## Films that contain phosphorus: ionisation energy, electron affinity, surface energy and mean nearest-neighbour distance

For 11 films that contain phosphorus, the ionisation energy, electron affinity, surface energy and mean nearest-neighbour distance were computed at the PBEsol level with VASP 6.6.1. The table gives the results.

```
crystal         crystal structure   film  ionisation energy (eV)  electron affinity (eV)  surface energy (J/m²)  mean nearest-neighbour distance (Å)
GaSbP6(11-20)                 R3m  7.3 Å                    5.03                     4.5                  0.479                                 2.28
Mg2Be4P3N(010)                 Cm  7.0 Å                    4.86                     3.5                  0.652                                 1.99
In3AsP2(11-20)               P3m1  6.3 Å                    5.11                     4.6                  0.665                                 2.55
AlIn4P5(11-20)                R3m  8.2 Å                    5.35                     4.0                  0.694                                 2.47
Ca4P2O(100)                I4/mmm  4.5 Å                    3.08                     1.9                  0.746                                 2.52
AlGa2As2P(010)               Imm2  7.9 Å                    5.19                     4.2                  0.784                                 2.39
AlGa2AsP2(010)               Imm2  7.8 Å                    5.32                     4.3                  0.839                                 2.35
GaAlP2(11-20)                P3m1  5.8 Å                    5.73                     4.6                  0.902                                 2.33
AlGa4AsP4(100)               Imm2  5.8 Å                    5.33                     5.1                  0.911                                 2.35
AlB3P2N2(010)                  Cm  4.6 Å                    5.34                     5.0                  1.014                                 1.65
BP(10-10)                wurtzite  5.5 Å                    5.42                     4.6                  1.627                                 1.87
```

In most pairs of crystals, the one with the higher surface energy also has the higher ionisation energy. An exception appears between AlGa2AsP2(010) (surface energy 0.839 J/m², ionisation energy 5.32 eV) and AlIn4P5(11-20) (surface energy 0.694 J/m², ionisation energy 5.35 eV). The surface energy is higher for AlGa2AsP2(010), but its ionisation energy is lower. A further exception is Ca4P2O(100): its surface energy of 0.746 J/m² is higher than the 0.479 J/m² of GaSbP6(11-20), yet its ionisation energy (3.08 eV) is lower than that of GaSbP6(11-20) (5.03 eV).